Calculations with rev-vdW-DF2 in CP2K gave the formation energy, density and mean nearest-neighbour distance shown here. The table contains 8 crystals that contain tin. The mean atomic mass is not a result of the calculations. It follows from the formula.

```
crystal        structure  formation energy (eV/atom)  density (g/cm³)  mean nearest-neighbour distance (Å)  mean atomic mass (u)
Nb6IrSn             Pm-3                       -0.20           10.031                                 2.63                   109
BaSn5             P6/mmm                       -0.34            6.421                                 3.22                   122
Sn2TeSe           Pmc2_1                       -0.36            5.850                                 2.87                   111
W2Sn2SeS7             Cm                       -0.42            5.761                                 2.45                    76
SnH             P4_2/mmc                        0.43            5.484                                 2.31                    60
ZnCu2SnTeSe2S         P1                       -0.36            5.330                                 2.41                    79
SnS            rock salt                       -0.57            4.910                                 2.94                    75
Cs2Sn2Br5Cl       Pmc2_1                       -1.57            4.260                                 3.07                    94
```

As a rule, a higher density comes with a higher formation energy. The trend is clear but not strict. BaSn5 and SnH go against this tendency. BaSn5 has the higher density of the two (6.421 g/cm³ against 5.484 g/cm³). Yet its formation energy is lower (-0.34 eV/atom against 0.43 eV/atom). Among these crystals, the formation energy is highest for SnH (0.43 eV/atom). It is lowest for Cs2Sn2Br5Cl (-1.57 eV/atom).